## Calculated band gaps of crystals of space group C222

We calculated the band gaps of 8 crystals of space group C222 with SCAN, using GPAW, and the results are collected in the following table. Structural relaxation had been carried out beforehand using PBE. The mean atomic mass was obtained from the formula and not from the calculations.

```
crystal   band gap (eV)  mean atomic mass (u)
TiC2O6              3.1                  18.7
Ta2NbSi6            0.0                  69.3
Ta2NbGe6            0.0                  99.0
W2MoSi6             0.2                  70.2
TiGe2O6             4.5                  32.1
TiSi2O6             4.6                  22.2
GaAlAs2             1.3                  61.6
W2MoGe6             0.0                  99.9
```

Down the group, the band gap does not change monotonically: TiC2O6 3.1 eV, TiSi2O6 4.6 eV, TiGe2O6 4.5 eV. In general, a larger band gap is accompanied by a lower mean atomic mass. Not all crystals follow this pattern. The band gap is larger for W2MoSi6 (0.2 eV) than for Ta2NbSi6 (0.0 eV), whereas the mean atomic mass of W2MoSi6 (70.2 u) is higher than that of Ta2NbSi6 (69.3 u). Those 3 crystals that contain oxygen show a mean band gap of 4.1 eV, whereas the others show 0.3 eV.